Below are 8 films that contain silicon with their mean nearest-neighbour distance and surface energy. The values come from MACE-MPA-0 calculations in MACE.

```
crystal           crystal structure    film  mean nearest-neighbour distance (Å)  surface energy (J/m²)
Mn2RuSi(110)                  F-43m   6.1 Å                                 2.48                  2.027
MnCo2Si(110)                Heusler   5.9 Å                                 2.38                  1.937
Ni2Pd3PtSi3(010)               Amm2  15.8 Å                                 2.36                  1.699
NiPtSi2(010)                 Pmn2_1   5.4 Å                                 2.33                  1.640
NiRuSi2(001)                   P2_1  13.7 Å                                 2.37                  1.601
CoSi2(111)                 fluorite  12.3 Å                                 2.31                  1.507
Si3GeC2(100)                   Imm2   9.6 Å                                 1.97                  1.286
Li2CdSiO4(100)                 C2/m   4.8 Å                                 1.90                  0.566
```

The surface energy ranges from 0.566 J/m² for Li2CdSiO4(100) to 2.027 J/m² for Mn2RuSi(110). There is a general tendency for the mean nearest-neighbour distance to increase with the surface energy. Compare Ni2Pd3PtSi3(010) with NiRuSi2(001): the surface energy is 1.699 J/m² and 1.601 J/m² respectively, so Ni2Pd3PtSi3(010) has the higher surface energy, yet its mean nearest-neighbour distance is smaller (2.36 Å against 2.37 Å).